On the band gaps of crystals that contain selenium

This section turns to 14 crystals that contain selenium, whose band gaps were computed with HSE03 as implemented in VASP and are listed in the table that follows. The geometries were not relaxed anew here, but taken from an earlier relaxation with PBEsol. The mean atomic mass requires no calculation, since it is fixed by the chemical formula alone.

```
crystal              band gap (eV)  mean atomic mass (u)
Pb3Te2Se (P-6m2)               0.8                159.30
WSe3 (P6/mmm)                  0.0                105.19
Cd4Te2SeS (Pmm2)               1.2                101.98
IrRuSe4 (P2_1/c)               0.0                101.53
CsCuSe2 (Cmcm)                 1.1                 88.60
ZnIn2Se4 (I-4)                 1.7                 87.27
ZrPbSeO2 (P4/mmm)              1.4                 81.88
Mg2Cd2Te2SeS (Pmm2)            1.9                 79.96
Mg2Zn4Te3Se3 (P3m1)            1.5                 77.49
Li3TaTe2Se2 (Cmm2)             2.6                 76.86
AlAgSe2 (I-42d)                2.0                 73.20
ZnSe (zinc blende)             2.3                 72.18
ZnBeSe2 (P3m1)                 3.3                 58.08
Mg8Se3S5 (P3m1)                3.5                 36.98
```

Looking across the table, the mean atomic mass is mostly lower where the band gap is larger, even if this does not hold for every pair of crystals. Pb3Te2Se runs against this tendency: its band gap of 0.8 eV is larger than that of IrRuSe4 (0.0 eV), yet its mean atomic mass, 159.30 u, is higher than the 101.53 u found for IrRuSe4.

The calculations do not indicate whether every crystal listed here can be made, and some of them are so far known only on paper.